This covers 13 point defects in crystals that contain barium. For each one the table gives distance to the site's neighbours, change in volume per atom and maximum gap near the Fermi level, calculated with PBEsol in VASP.

```
crystal     crystal structure                      defect  mean distance to neighbours (Å)  change in volume (%)  max. gap near the Fermi level (eV)
BaCSNCl                P2_1/m                      25% As                            1.697                  2.83                                 1.4
Ba2SrTi3O9               P4mm                    5.56% Cl                            2.359                  3.16                                 1.8
BaS                 rock salt                    6.25% La                            2.957                 −1.99                                 1.9
BaSrTi2O6                 R3m  Sb-doped, cell of 30 atoms                            1.989                  1.18                                 2.2
BaCl2                    Pnma                    12.5% Te                            3.674                  8.60                                 2.8
Ba2TiSnO6               Fm-3m  Sc-doped, cell of 40 atoms                            2.113                  0.32                                 2.8
BaSrZr2O6                Imm2                    16.7% Cl                            2.608                 10.66                                 3.0
BaSnF6                    R-3  Bi-doped, cell of 32 atoms                            2.137                  4.83                                 3.2
BaAl2Sb2O7                R32  Ga-doped, cell of 48 atoms                            1.837                  0.58                                 3.2
BaIF                   P4/nmm                     12.5% O                            2.634                  0.05                                 3.7
BaBr2                    Pnma   I-doped, cell of 24 atoms                            3.498                  1.22                                 3.9
BaLiF3       cubic perovskite  Co-doped, cell of 40 atoms                            2.089                  1.55                                 4.8
BaSr3F8                 Pm-3m  Lu-doped, cell of 24 atoms                            2.272                 −1.62                                 5.9
```

BaCSNCl with 25% As has the smallest maximum gap near the Fermi level here, 1.4 eV. At the other end is Lu-doped BaSr3F8, with 5.9 eV. Sorting by change in volume per atom doesn't put the maximum gaps near the Fermi level in any clear order.